The following table gives calculated values for the Sommerfeld coefficient and quasiparticle mass enhancement of 10 crystals of space group P4/mmm that contain platinum. The calculations were carried out in w2dynamics with PBEsol+DMFT. It should be mentioned that the crystal structures were taken from an earlier relaxation with r2SCAN. The calculations assume a paramagnet at 600 K.

```
crystal      Sommerfeld coefficient γ (mJ/(K²·mol of atoms))  mass enhancement
Al2PtRu                                                  0.4             1.064
Pt3Rh                                                    5.5             1.112
PtRu                                                     3.8             1.201
NiPt3Si4Ge4                                              0.9             1.013
CoPt                                                    22.6             3.285
PdPt                                                     4.1             1.069
TiAl2Pt                                                  0.9             1.134
Ni6PtSn                                                  5.9             1.928
MgNbPt2                                                  0.9             1.073
PtRh                                                     4.9             1.163
```

There is a general tendency for the Sommerfeld coefficient to be larger where the quasiparticle mass enhancement is larger. The trend does not hold for PtRu and Pt3Rh. Although the quasiparticle mass enhancement of PtRu is larger (1.201 compared with 1.112), its Sommerfeld coefficient of 3.8 mJ/(K²·mol of atoms) is smaller than the 5.5 mJ/(K²·mol of atoms) of Pt3Rh. Among these crystals, the quasiparticle mass enhancement is largest for CoPt and smallest for NiPt3Si4Ge4, with values of 3.285 and 1.013 respectively.